Surface energy and band gap of films with (11-20) faces

Below are surface energy and band gap for 11 films with (11-20) faces. All values come from PBEsol calculations run in Quantum ESPRESSO.

```
crystal,crystal structure,film,surface energy (J/m²),band gap (eV)
MoB2(11-20),R-3m,9.0 Å,3.4,0.00
WMoN(11-20),R3m,5.7 Å,3.0,0.00
TaNb3Mo2(11-20),P-3m1,4.6 Å,2.7,0.00
Nb2CN(11-20),P3m1,8.1 Å,1.7,0.00
CoNiSi2Ge2(11-20),R-3m,5.8 Å,1.5,0.00
MgAlGaO4(11-20),R3m,7.9 Å,1.0,2.51
SnPbTeS(11-20),R3m,6.5 Å,0.4,0.34
ZnCdSeS(11-20),R3m,8.1 Å,0.4,1.74
Cd5TeSeS3(11-20),R3m,6.4 Å,0.4,1.55
Pb2TeSe(11-20),R-3m,8.9 Å,0.3,0.91
Cd5Te2SeS2(11-20),R3m,6.5 Å,0.3,1.49
```

In general, the surface energy decreases as the band gap increases, though not in every case. MgAlGaO4(11-20) and Pb2TeSe(11-20) go against this. MgAlGaO4(11-20) has the larger band gap (2.51 eV against 0.91 eV), yet its surface energy, 1.0 J/m², is higher than that of Pb2TeSe(11-20), 0.3 J/m². The 3 crystals that contain molybdenum have a mean surface energy of 3.0 J/m², the others one of 0.8 J/m².